The 15 crystals of two elements in the table were treated with PBE+D3(BJ) in VASP, and their densities are given as calculated. The mean atomic mass requires no calculation, since the formula alone fixes it.

| crystal | structure | density (g/cm³) | mean atomic mass (u) |
|---|---|---|---|
| BN | Fmm2 | 2.3 | 12.41 |
| C4N | Im-3m | 2.7 | 12.41 |
| Si3N4 | P6_3/m | 3.2 | 20.04 |
| Mg12H | P1 | 1.7 | 22.51 |
| ZnS | P3_221 | 4.6 | 48.72 |
| GeS | Cmcm | 4.2 | 52.34 |
| MoP | WC type | 7.5 | 63.46 |
| CdS | wurtzite | 4.8 | 72.23 |
| ScRu3 | Cu3Au type | 9.8 | 87.04 |
| GaSb | zinc blende | 5.5 | 95.74 |
| InAg3 | Cu3Au type | 10.1 | 109.61 |
| NbTe | WC type | 8.8 | 110.25 |
| PtSe | rock salt | 12.8 | 137.03 |
| PbSe | I4/mmm | 8.2 | 143.09 |
| TaTe | CsCl type | 13.3 | 154.27 |

The density ranges from 1.7 g/cm³ for Mg12H to 13.3 g/cm³ for TaTe. Crystals with a higher mean atomic mass tend to have a higher density as well. One departure from this trend concerns PbSe and InAg3. Although the mean atomic mass of PbSe is higher (143.09 u versus 109.61 u), its density is lower (8.2 g/cm³ versus 10.1 g/cm³). The volume per atom of PbSe is 28.9 Å³, against 18.0 Å³ for InAg3. This larger volume more than offsets the heavier atoms of PbSe, so PbSe is the less dense of the two, density being mean atomic mass over volume per atom. The same irregularity appears for Mg12H relative to C4N: a higher mean atomic mass of 22.51 u, compared with 12.41 u, goes with a lower density of 1.7 g/cm³, compared with 2.7 g/cm³. Mg12H is less dense than C4N despite its heavier atoms, because those atoms take up more room, with a volume per atom of 21.5 Å³ against 7.6 Å³. Since density is mean atomic mass divided by volume per atom, this accounts for the difference. The 3 crystals that contain nitrogen have a mean density of 2.7 g/cm³, the others one of 7.6 g/cm³.